### Results for films with (11-20) faces: ionisation energy, electron affinity and minimum direct gap

For this report I calculated the ionisation energy, electron affinity and minimum direct gap of 19 films with (11-20) faces with LDA, using VASP 6.6.1, and the results are collected in the table. The crystal structures used here had already been relaxed with PBEsol.

```
crystal             crystal structure                     film  ionisation energy (eV)  electron affinity (eV)  minimum direct gap (eV)
NaLaO2(11-20)                    R-3m                    7.3 Å                     4.0                    1.56                     2.55
CaPbS2(11-20)                    R-3m                    6.1 Å                     4.1                    3.88                     0.25
CuH(11-20)                   wurtzite                    5.7 Å                     4.6                    3.79                     1.48
GeSnPbC(11-20)                   P3m1                    8.1 Å                     4.7                    4.34                     0.48
GeSnTeS(11-20)                    R3m                    6.2 Å                     4.7                    4.37                     0.48
ScGaN2(11-20)                    P3m1                    5.0 Å                     4.8                    3.24                     1.60
Ge(11-20)                    P6_3/mmc          8.0 Å, H-capped                     4.8                    3.45                     1.58
VAlC2(11-20)                      R3m                    9.8 Å                     4.9                    4.14                     0.83
GeTe(11-20)                       R3m                   16.6 Å                     4.9                    4.33                     0.60
SiGe(11-20)                  wurtzite          7.8 Å, H-capped                     4.9                    3.34                     2.05
GeSn(11-20)                      P3m1          4.3 Å, H-capped                     5.1                    3.66                     1.71
In2TeC(11-20)                     R3m                    7.9 Å                     5.1                    4.45                     0.72
AgInTe2(11-20)                   P3m1                    9.1 Å                     5.3                    4.52                     0.83
K3Ag2Bi5S10(11-20)                  –  10 Å, Ag at the surface                     5.5                    4.86                     0.78
ZnGeN2(11-20)                     R3m                    9.5 Å                     5.7                    5.30                     0.37
Si(11-20)                    P6_3/mmc          3.8 Å, H-capped                     5.8                    2.86                     3.04
AlP(11-20)                   wurtzite                    7.7 Å                     6.0                    4.23                     1.80
LiAgCl2(11-20)                    R3m                    8.0 Å                     6.8                    4.07                     2.70
NaTaO3(11-20)                     R3c                   11.0 Å                     6.9                    3.90                     2.95
```

- At the top of the range for minimum direct gap is Si(11-20) with 3.04 eV, and at the bottom is CaPbS2(11-20) with 0.25 eV.
- In general I found that a larger electron affinity goes together with a smaller minimum direct gap, but not in every case.
- I noticed at least one case that does not fit. With 4.52 eV, the electron affinity of AgInTe2(11-20) is larger than the 3.88 eV of CaPbS2(11-20), but the minimum direct gap of AgInTe2(11-20) is larger, at 0.83 eV against 0.25 eV.